Volume per atom and formation energy of crystals that contain copper

The table below lists the volume per atom and formation energy of 11 crystals that contain copper, all calculated with PBEsol in VASP 6.6.1.

| crystal | structure | volume per atom (Å³) | formation energy (eV/atom) |
|---|---|---|---|
| Cu3N | ReO3 type | 13.392 | 0.2539 |
| CuAg2Pb | Pmn2_1 | 17.963 | 0.1430 |
| InCuAu | half-Heusler | 19.585 | 0.0178 |
| CuPt7 | Fm-3m | 14.602 | −0.0753 |
| AlCuAg2 | I-4m2 | 14.812 | −0.0780 |
| CdCu4HgSn2Te8 | Amm2 | 29.536 | −0.1431 |
| Al2Co2Cu | P3m1 | 12.845 | −0.1796 |
| Al4CoCu | P4/mmm | 15.252 | −0.2254 |
| CuPdSn2 | Pmma | 19.121 | −0.3004 |
| Cs6Cu2SO | P-3m1 | 45.585 | −0.3650 |
| Al3Ni2Cu3Pd4 | P3m1 | 12.885 | −0.4385 |

Knowing the formation energy of a crystal in this table tells us little about its volume per atom. The highest formation energy in the table belongs to Cu3N (0.2539 eV/atom), the lowest to Al3Ni2Cu3Pd4 (−0.4385 eV/atom).